Here are 7 crystals of space group P6_222 with their lattice parameter c and shear modulus, calculated with PET-OMAD-S using UPET.

| crystal | c (Å) | shear modulus (GPa) |
|---|---|---|
| CrSi2 | 6.3171 | 142.2 |
| WSi2 | 6.6079 | 136.0 |
| MoSi2 | 6.5663 | 133.3 |
| NbGe2 | 6.7500 | 102.9 |
| MoSn2 | 7.3730 | 69.9 |
| WSn2 | 7.4237 | 68.8 |
| WPb2 | 7.5823 | 39.0 |

Broadly speaking, a crystal with a higher shear modulus has a smaller lattice parameter c, but the pattern is not strict. Compare WSi2 with MoSi2. The shear modulus of WSi2 is higher (136.0 GPa against 133.3 GPa), and still its lattice parameter c of 6.6079 Å is larger than that of MoSi2, which is 6.5663 Å. The highest shear modulus belongs to CrSi2 (142.2 GPa), while WPb2 has the lowest (39.0 GPa).